Table of crystals of space group P4mm with their computed band gap and volume per atom

What you see in the table are the band gap and volume per atom of 9 crystals of space group P4mm, calculated with PBE+U using Quantum ESPRESSO 7.5. The column with the mean atomic mass needs no calculation at all. You can read it off the formula.

```
crystal    mean atomic mass (u)  band gap (eV)  volume per atom (Å³)
HfPbO3                    86.74           2.27                14.641
ZrTiPb2O6                 64.95           2.32                14.226
Ba2TiSnO6                 53.72           2.10                14.061
HfTiPb2O6                 73.68           2.52                13.934
NaTi2BiO6                 42.37           2.94                13.513
BaTiO3                    46.64           2.08                13.398
BaSrTi2O6                 41.67           2.16                12.757
SrTi2PbO6                 48.65           2.23                12.498
SrTiO3                    36.70           2.19                12.394
```

As a rough pattern, crystals with a higher mean atomic mass also tend to have a larger volume per atom, though not every pair follows it. One pair that breaks the pattern is SrTi2PbO6 and NaTi2BiO6. The mean atomic mass of SrTi2PbO6 is 48.65 u and that of NaTi2BiO6 is 42.37 u, yet the volume per atom of SrTi2PbO6, 12.498 Å³, is smaller than the 13.513 Å³ of NaTi2BiO6. Averaged over the 3 crystals that contain strontium, the volume per atom is 12.550 Å³. Over the remaining crystals it is 13.962 Å³.